Calculations with WC in Quantum ESPRESSO were carried out for 11 crystals that contain fluorine, and the resulting band gaps are collected in the table. Structural relaxation was done separately with PBE, and the relaxed structures were used as input. The column with the mean atomic mass is derived from the formula, not from the calculated results.

```
crystal	mean atomic mass (u)	band gap (eV)
CaMg3F8 (Pm-3m)	22.1	5.94
SrMgF4 (Pmn2_1)	31.3	5.94
K2Au2I3F3 (Fmm2)	91.0	0.35
Rb2CrAgF6 (Fm-3m)	44.5	1.48
Ca3MgF8 (Pm-3m)	24.7	6.29
Cs2HF (R-3m)	71.5	3.11
K2NaMoF6 (Fm-3m)	31.1	1.98
Rb2CrHgF6 (Fm-3m)	53.8	0.00
CaF2 (fluorite)	26.0	7.01
MgF2 (fluorite)	20.8	5.98
RbAsF6 (R-3)	34.3	5.12
```

Where a crystal has a larger band gap than another, its mean atomic mass is in most cases lower. A counterexample is given by Cs2HF and Rb2CrAgF6. Although Cs2HF has the larger band gap (3.11 eV against 1.48 eV), a higher mean atomic mass is obtained for it (71.5 u against 44.5 u). This is also observed for CaF2 and CaMg3F8. Here, CaF2 is found to have the larger band gap of the two (7.01 eV, against 5.94 eV for CaMg3F8), but a mean atomic mass of 26.0 u, which is higher than the 22.1 u of CaMg3F8.